This page gathers density of states near the Fermi level and Fermi velocity for 20 crystals of two elements. None of these numbers are measured. They come from PW91 calculations run in GPAW 26.7.0. The crystal structures had been relaxed with PBE before these calculations. The mean atomic mass column is not computed by the method. It is fixed by the formula of each crystal.

<table>
<tr><th>crystal</th><th>structure</th><th>DOS within 0.2 eV of the Fermi level (states/eV per atom)</th><th>mean Fermi velocity (×10⁵ m/s)</th><th>mean atomic mass (u)</th></tr>
<tr><td>PbBi</td><td>P4/mmm</td><td>0.54</td><td>10.990</td><td>208</td></tr>
<tr><td>FePd</td><td>P4/mmm</td><td>0.69</td><td>4.659</td><td>81</td></tr>
<tr><td>SnP</td><td>I4mm</td><td>0.26</td><td>13.041</td><td>75</td></tr>
<tr><td>Pt2Rh</td><td>CdI2 type</td><td>1.92</td><td>3.473</td><td>164</td></tr>
<tr><td>FePt</td><td>P4/mmm</td><td>0.67</td><td>5.058</td><td>125</td></tr>
<tr><td>HfN</td><td>rock salt</td><td>0.31</td><td>10.723</td><td>96</td></tr>
<tr><td>TiN</td><td>rock salt</td><td>0.43</td><td>6.981</td><td>31</td></tr>
<tr><td>NbV</td><td>Cmmm</td><td>1.61</td><td>3.982</td><td>72</td></tr>
<tr><td>BaPb</td><td>Cmcm</td><td>0.43</td><td>3.740</td><td>172</td></tr>
<tr><td>MnO</td><td>rock salt</td><td>0.47</td><td>3.606</td><td>35</td></tr>
<tr><td>MnMo</td><td>R-3m</td><td>1.24</td><td>3.892</td><td>75</td></tr>
<tr><td>NaIn</td><td>Fd-3m</td><td>0.26</td><td>7.334</td><td>69</td></tr>
<tr><td>PdPt2</td><td>CdI2 type</td><td>1.88</td><td>3.354</td><td>166</td></tr>
<tr><td>FeCo</td><td>CsCl type</td><td>0.72</td><td>3.884</td><td>57</td></tr>
<tr><td>NaAg</td><td>Fd-3m</td><td>0.30</td><td>8.984</td><td>65</td></tr>
<tr><td>PdBi</td><td>R-3m</td><td>0.46</td><td>8.979</td><td>158</td></tr>
<tr><td>Ta2Mo</td><td>Fmmm</td><td>0.92</td><td>5.473</td><td>153</td></tr>
<tr><td>FeS</td><td>NiAs type</td><td>1.03</td><td>2.706</td><td>44</td></tr>
<tr><td>ScRu</td><td>CsCl type</td><td>0.95</td><td>5.019</td><td>73</td></tr>
<tr><td>NaTl</td><td>Fd-3m</td><td>0.40</td><td>6.636</td><td>114</td></tr>
</table>

Crystals with a higher density of states near the Fermi level tend to have a lower Fermi velocity, though not in every case. The tendency does not hold for Ta2Mo and BaPb. The density of states near the Fermi level of Ta2Mo is 0.92 states/eV per atom and that of BaPb is 0.43 states/eV per atom, but the Fermi velocity of Ta2Mo (5.473 ×10⁵ m/s) is higher than that of BaPb (3.740 ×10⁵ m/s). SnP comes out on top in Fermi velocity, at 13.041 ×10⁵ m/s, while FeS sits at the bottom with 2.706 ×10⁵ m/s.